## Elastic constant C33, elastic constant C13 and elastic constant C11 of crystals of four elements

Here we compare 11 crystals of four elements. For each one the table gives the elastic constant C33, elastic constant C13 and elastic constant C11. The values come from MACE-MPA-0 calculations in MACE 0.3.16.

| crystal | C33 (GPa) | C13 (GPa) | C11 (GPa) |
|---|---|---|---|
| Cs2AuBiI6 (P4/mmm) | 13 | 9 | 43.51 |
| Ba3ZrNb2O9 (P-3m1) | 232 | 110 | 242.36 |
| Ga4In4As5P3 (P3m1) | 124 | 33 | 93.43 |
| Ba2HgB2O6 (R-3m) | 75 | 48 | 113.86 |
| ErBi2ClO4 (P4/mmm) | 71 | 33 | 165.51 |
| Ca2TiPbO6 (P4/mmm) | 265 | 82 | 243.29 |
| Zr2Hf2SnS10 (R-3m) | 31 | 41 | 185.86 |
| CoNi2Cu4Pt (P4/mmm) | 215 | 137 | 205.78 |
| Be3HgTe2S2 (R3m) | 123 | 31 | 86.06 |
| Mg2Zn3CdSe6 (P3m1) | 92 | 30 | 76.52 |
| Ba2TaSbO6 (P4/mmm) | 167 | 68 | 220.17 |

The elastic constant C11 of Ca2TiPbO6 is 243.29 GPa. This is the highest value here. The lowest value belongs to Cs2AuBiI6, at 43.51 GPa. As a rule, a higher elastic constant C11 comes with a higher elastic constant C13. The rule is a tendency, not a law. An exception is Ca2TiPbO6 against CoNi2Cu4Pt: Ca2TiPbO6 has the higher elastic constant C11 of the two (243.29 GPa against 205.78 GPa), yet its elastic constant C13 of 82 GPa is lower than that of CoNi2Cu4Pt (137 GPa). Group the crystals. Those that contain oxygen (5 of them) average 197.04 GPa in elastic constant C11. The remaining ones average 115.19 GPa.